### Results for point defects in crystals that contain tellurium, density of states near the Fermi level, maximum shift of a host atom and outward shift of the neighbours

The table below gives the density of states near the Fermi level, maximum shift of a host atom and outward shift of the neighbours of 15 point defects in crystals that contain tellurium, all calculated with PBE+D3(BJ) in VASP 6.6.1.

\begin{tabular}{lrrrrr}
\hline
crystal & crystal structure & defect & DOS within 0.4 eV of the Fermi level (states/eV per atom) & max. shift of a host atom (Å) & mean outward shift of neighbours (Å) \\
\hline
TiMoTeS3 & P3m1 & S vacancy (site 2 of 3), cell of 23 atoms & 0.33 & 0.8 & 0.23 \\
TiPtTe2Se2 & Pm & Ti vacancy, cell of 23 atoms & 0.39 & 0.7 & -0.05 \\
ZrSnTe4 & P2/m & Sn-on-Te antisite (next to 2 Sn and 1 Zr), cell of 24 atoms & 0.42 & 0.5 & 0.10 \\
NiPtTe2 & R3m & Ni vacancy, cell of 27 atoms & 0.51 & 0.5 & -0.33 \\
PtTeS & P3m1 & Pt vacancy, cell of 26 atoms & 0.36 & 0.5 & 0.19 \\
P4Te3 & R-3m & Te-on-P antisite (3-fold site), cell of 28 atoms & 0.32 & 0.4 & 0.27 \\
TiTaTe4 & P-3m1 & Ta-on-Te antisite (next to 3 Ta), cell of 24 atoms & 0.58 & 0.4 & -0.33 \\
TaWTeS3 & P3m1 & W vacancy, cell of 23 atoms & 0.54 & 0.2 & -0.11 \\
Ta2NbTe4Se2 & Cm & Nb-on-Te antisite (site 2 of 4), cell of 27 atoms & 0.46 & 0.2 & 0.04 \\
Pt3TeSe5 & P3m1 & Pt vacancy (site 2 of 3), cell of 35 atoms & 0.33 & 0.2 & 0.08 \\
Pt2TeSe3 & P-3m1 & Se vacancy (site 2 of 3), cell of 35 atoms & 0.36 & 0.1 & -0.01 \\
ZrTeSe & P3m1 & Zr vacancy, cell of 26 atoms & 0.38 & 0.1 & -0.06 \\
IrTe2 & CdI2 type & Ir vacancy, cell of 26 atoms & 0.59 & 0.1 & 0.06 \\
TaMoTe2S2 & P-6m2 & Mo-on-Ta antisite, cell of 24 atoms & 0.47 & 0.1 & -0.06 \\
TiTeSe & P-3m1 & Se-on-Te antisite, +1\% biaxial strain in the (0001) plane, cell of 24 atoms & 0.62 & 0.1 & -0.06 \\
\hline
\end{tabular}

The density of states near the Fermi level and the outward shift of the neighbours mostly run opposite: where the density of states near the Fermi level is higher, the outward shift of the neighbours tends to be smaller. An exception is the Ir vacancy in IrTe2: its density of states near the Fermi level is higher than that of the Zr vacancy in ZrTeSe (0.59 states/eV per atom against 0.38 states/eV per atom), yet its outward shift of the neighbours is larger (0.06 Å against -0.06 Å). The same kind of exception occurs for the Sn-on-Te antisite in ZrSnTe4 and the Se vacancy in Pt2TeSe3. Although the Sn-on-Te antisite in ZrSnTe4 has the higher density of states near the Fermi level of the two (0.42 states/eV per atom against 0.36 states/eV per atom), its outward shift of the neighbours is larger: 0.10 Å against -0.01 Å.